Crystals of three elements: density, volume per atom and formation energy

For this report, 7 crystals of three elements were studied. Their density, volume per atom and formation energy, as calculated with LAK in VASP, are shown in the table.

| crystal | structure | density (g/cm³) | volume per atom (Å³) | formation energy (eV/atom) |
|---|---|---|---|---|
| TaNbAs4 | P2/c | 8.473 | 18.733 | -0.47 |
| TiPtSi2 | Pmn2_1 | 7.964 | 15.592 | -0.55 |
| Zr4BN3 | Pm-3m | 6.691 | 12.959 | -1.58 |
| CaHfO3 | cubic perovskite | 6.471 | 13.680 | -3.59 |
| GeSnC2 | P-4m2 | 6.199 | 14.421 | 0.62 |
| Ga4Sb3P | P-43m | 4.989 | 28.088 | -0.30 |
| Mg3SeO2 | P-3m1 | 3.985 | 12.771 | -2.07 |

Crystals with a larger volume per atom mostly have a higher formation energy as well, although this is a tendency and not a strict rule. TaNbAs4 and GeSnC2 go against this tendency. TaNbAs4 has the larger volume per atom of the two (18.733 Å³ against 14.421 Å³), but its formation energy (-0.47 eV/atom) is lower than that of GeSnC2 (0.62 eV/atom). The highest formation energy is found for GeSnC2 and the lowest for CaHfO3, with values of 0.62 eV/atom and -3.59 eV/atom.